## Log entry: band gap and formation energy of crystals of space group Cm that contain phosphorus

This entry collects band gap and formation energy of 18 crystals of space group Cm that contain phosphorus. We calculated everything with PBEsol, using Quantum ESPRESSO. The mean atomic mass is not a calculated result. It follows directly from the formula.

```
crystal,band gap (eV),formation energy (eV/atom),mean atomic mass (u)
GaB3P4,0.26,-0.262,28.26
Al4Ga2AsP5,1.34,-0.497,39.76
Al6SbAsP4,1.01,-0.454,40.21
AlIn2B2P5,0.18,-0.155,43.31
Al3As2P,1.29,-0.479,43.63
AlGa4P4N,0.17,-0.416,44.38
Al4B2As5P,0.21,-0.158,44.59
Al7InSb2As2P4,0.61,-0.339,51.31
Ga7As3P4,1.14,-0.362,59.77
Al7InSb4As2P2,0.64,-0.247,62.66
In5BP6,0.57,-0.123,64.23
NbAsP,0.00,-0.674,66.27
Ga4As3P,0.70,-0.320,66.83
WMoAsP3,0.00,-0.468,74.61
Ta3Nb3AsP5,0.00,-0.998,87.61
In4As3P,0.00,-0.189,89.38
In4BiSbP2,0.00,-0.031,106.50
AuHgPbP2,0.00,-0.034,133.34
```

For Al3As2P and AlGa4P4N the mean atomic mass is close, 43.63 u against 44.38 u. The band gap is not: 1.29 eV against 0.17 eV. There is a general tendency for a higher mean atomic mass to come with a smaller band gap. Not every pair follows it. For Ga4As3P the mean atomic mass is 66.83 u and for AlGa4P4N it is 44.38 u, but the band gap of Ga4As3P (0.70 eV) is larger than that of AlGa4P4N (0.17 eV). Ga7As3P4 and GaB3P4 are another exception: Ga7As3P4 has the higher mean atomic mass (59.77 u against 28.26 u), yet its band gap is larger than that of GaB3P4 (1.14 eV against 0.26 eV).

Calculations of this kind don't show whether all of these crystals can be made, and some exist only on paper.